The following table gives the mean nearest-neighbour distance and elastic constant C44 for 8 crystals of space group R3m that contain tin. These values come from PET-OMAD-S calculations carried out in UPET. Unlike the other columns, the mean atomic mass is derived from the formula rather than calculated.

\begin{tabular}{lrrr}
\hline
crystal & mean nearest-neighbour distance (Å) & mean atomic mass (u) & C44 (GPa) \\
\hline
GeSnTeS & 2.79 & 87.75 & 35.5 \\
GeSn2C & 2.32 & 80.52 & 34.1 \\
Si5Sn3 & 2.45 & 62.07 & 24.9 \\
CdSnAsP & 2.56 & 84.25 & 18.5 \\
CdSnSbP & 2.62 & 95.96 & 15.3 \\
CdSnBiP & 2.61 & 117.77 & 5.4 \\
Si9Sn5 & 2.45 & 60.45 & 28.4 \\
Ge2SnN4 & 1.98 & 45.71 & 125.2 \\
\hline
\end{tabular}

The elastic constant C44 is highest for Ge2SnN4 (125.2 GPa) and lowest for CdSnBiP (5.4 GPa). Where the elastic constant C44 is higher, the mean atomic mass is usually lower. GeSnTeS departs from this trend. Its elastic constant C44 is higher than that of Si5Sn3 (35.5 GPa against 24.9 GPa), yet its mean atomic mass is higher (87.75 u against 62.07 u). Along the series CdSnAsP 18.5 GPa, CdSnSbP 15.3 GPa, CdSnBiP 5.4 GPa, each step down the group lowers the elastic constant C44.